# Calculated Debye temperature and volume per atom for crystals that contain indium

The rows hold 11 crystals that contain indium. Their Debye temperature and volume per atom are calculated values, obtained with PBEsol in the unnamed plane-wave code. The mean atomic masses need no calculation. The formulas fix them.

```
crystal,structure,elastic Debye temperature (K),volume per atom (Å³),mean atomic mass (u)
InAgTeSe,Pmm2,164.88,30.0,107
Li2In4Bi2Se3S,C2,167.76,28.7,97
Ga2InSb3,C222,226.46,30.5,103
La2InSi,Amm2,230.87,28.2,105
In2Cu2Au,P3m1,244.15,17.5,111
In2Ag3BiO6,C2/m,254.76,15.7,72
In3Ru2Pb,Fmmm,282.79,21.3,126
GaInS3,R-3,304.88,19.9,56
ScIn3N4,P3m1,390.61,15.1,56
MgIn4CdO8,F-43m,396.91,13.4,52
ScAlIn2O6,R3,548.01,11.3,40
```

No crystal in the table exceeds ScAlIn2O6 in Debye temperature, at 548.01 K. None falls below InAgTeSe, at 164.88 K. Sort the rows by Debye temperature, and the volume per atom mostly falls. Exceptions exist. Take In3Ru2Pb: its Debye temperature, 282.79 K, is higher than that of In2Cu2Au, 244.15 K. Yet its volume per atom, 21.3 Å³, is larger than that of In2Cu2Au, 17.5 Å³. GaInS3 and In2Ag3BiO6 likewise go against the tendency. With 304.88 K, GaInS3 has the higher Debye temperature of the two. In2Ag3BiO6 has 254.76 K. Yet the volume per atom of GaInS3, 19.9 Å³, is larger than that of In2Ag3BiO6, 15.7 Å³.